**Calculated work function and density of states near the Fermi level of films that contain molybdenum**

Using VASP with LDA, we obtained the work function and density of states near the Fermi level of 19 films that contain molybdenum, listed below. The crystal structures were relaxed beforehand with PBEsol.

| crystal | crystal structure | film | work function (eV) | DOS within 0.2 eV of the Fermi level (states/eV per atom) |
|---|---|---|---|---|
| Ta3Mo9As4N8(10-10) | – | 7 Å, As at the surface | 5.267 | 0.6 |
| MoCS(010) | Cmc2_1 | 20.2 Å | 5.084 | 0.4 |
| Ta3Mo9C4N8(10-10) | – | 7 Å, C at the surface | 5.041 | 0.5 |
| WMoSi4(110) | Imma | 7.8 Å | 5.029 | 0.4 |
| WMo2(010) | Fmmm | 8.9 Å | 4.986 | 0.9 |
| Ti2Cr3Mo5(010) | – | 11 Å, Ti at the surface | 4.969 | 0.9 |
| WMo(010) | Cmmm | 13.4 Å | 4.968 | 0.7 |
| V2Cr3Mo5(010) | – | 11 Å, V at the surface | 4.935 | 0.9 |
| MoP2(100) | C2/m | 3.7 Å | 4.864 | 0.6 |
| TaMo3N4(10-10) | – | 7 Å, N at the surface | 4.859 | 0.6 |
| RuMoGe2(100) | P2_1 | 14.7 Å | 4.845 | 0.7 |
| NbMo(010) | Cmmm | 4.5 Å | 4.777 | 1.3 |
| Ta2Mo(110) | – | 14 Å, Mo at the surface | 4.717 | 1.2 |
| MoN(11-20) | WC type | 5.7 Å | 4.657 | 0.5 |
| RuMo(11-20) | WC type | 6.9 Å | 4.458 | 1.2 |
| ReMo2(100) | Fmmm | 7.8 Å | 4.369 | 1.2 |
| NbMo2(100) | Fmmm | 4.8 Å | 4.192 | 1.5 |
| Ti2Mo3(100) | C2/m | 19.0 Å | 3.680 | 1.1 |
| Ti2Mo5(001) | – | 11 Å, Ti at the surface | 3.593 | 1.0 |

The work function is largest for Ta3Mo9As4N8(10-10) (5.267 eV) and smallest for Ti2Mo5(001) (3.593 eV). The work function and the density of states near the Fermi level broadly move in opposite directions: where the work function is larger, the density of states near the Fermi level is mostly lower.

Compare WMo2(010) and MoN(11-20): the work function is larger for WMo2(010) (4.986 eV against 4.657 eV), while the density of states near the Fermi level of WMo2(010) is higher (0.9 states/eV per atom against 0.5 states/eV per atom). NbMo(010) and Ti2Mo5(001) do not follow the tendency either, since NbMo(010) has the larger work function (4.777 eV vs. 3.593 eV) while its density of states near the Fermi level is higher than that of Ti2Mo5(001) (1.3 states/eV per atom vs. 1.0 states/eV per atom). For the 3 crystals that contain titanium, the work function averages 4.081 eV. The other crystals average 4.816 eV.